### Comparison of crystals of space group C2 by minimum optical phonon frequency, longitudinal speed of sound, transverse speed of sound and Poisson's ratio

Listed are 9 crystals of space group C2 together with their minimum optical phonon frequency, longitudinal speed of sound, transverse speed of sound and Poisson's ratio. The numbers come from calculations with rigid-ion Morse, run in LAMMPS.

| crystal | min. optical phonon at Γ (cm⁻¹) | longitudinal speed of sound (km/s) | transverse speed of sound (km/s) | Poisson's ratio |
|---|---|---|---|---|
| ZrSi2GeO8 | 74.53 | 2.57 | 2.035 | -0.333 |
| Si2SnO6 | 101.16 | 3.47 | 2.044 | 0.235 |
| Si3SnO8 | 87.48 | 3.54 | 2.644 | -0.130 |
| Si3GeO8 | 87.76 | 4.35 | 3.426 | -0.318 |
| Si2GeO6 | 138.12 | 4.84 | 3.262 | 0.084 |
| SiSn3O8 | 72.93 | 6.45 | 3.288 | 0.325 |
| ZrTiGe4O12 | 108.66 | 6.71 | 3.747 | 0.273 |
| Zr6TiGeO16 | 71.72 | 8.15 | 4.447 | 0.288 |
| Zr6SiGeO16 | 93.55 | 8.46 | 4.558 | 0.296 |

The Poisson's ratio spans a range from -0.333 for ZrSi2GeO8 up to 0.325 for SiSn3O8, which mark the lowest and highest values in the set. By and large, the longitudinal speed of sound and the Poisson's ratio rise together here: where the longitudinal speed of sound is higher, the Poisson's ratio is usually higher too. A case that breaks the pattern is Si3GeO8. Its longitudinal speed of sound of 4.35 km/s is higher than the 3.47 km/s of Si2SnO6, and yet its Poisson's ratio, at -0.318, is lower than the 0.235 of Si2SnO6.